The table lists the ionisation energy and mean nearest-neighbour distance of 10 sheets that contain molybdenum, calculated with LDA in GPAW.

```
crystal                          form  ionisation energy (eV)  mean nearest-neighbour distance (Å)
CdMoTeO6                 single layer                     8.1                               1.8420
HfNb2MoSe4S4             single layer                     6.1                               2.4747
WMo3Se2S6                single layer                     5.9                               2.3941
WMoSeS3                  single layer                     5.9                               2.3959
W3MoSe2S6                single layer                     5.8                               2.3977
MoS2                         2 layers                     5.6                               2.3765
WMoSe3S                  single layer                     5.6                               2.4365
MoTe2         turned 180°, Te over Te                     5.2                               2.6812
WMoTe4                   single layer                     5.1                               2.6827
W3MoTe8                  single layer                     5.0                               2.6848
```

Crystals with a higher ionisation energy generally have a smaller mean nearest-neighbour distance. One departure from the trend concerns HfNb2MoSe4S4 and MoS2. The ionisation energy is 6.1 eV for HfNb2MoSe4S4 and 5.6 eV for MoS2, while the mean nearest-neighbour distance is 2.4747 Å and 2.3765 Å respectively, so the mean nearest-neighbour distance of HfNb2MoSe4S4 is larger. Of all entries, the highest ionisation energy belongs to CdMoTeO6 (8.1 eV) and the lowest ionisation energy to W3MoTe8 (5.0 eV).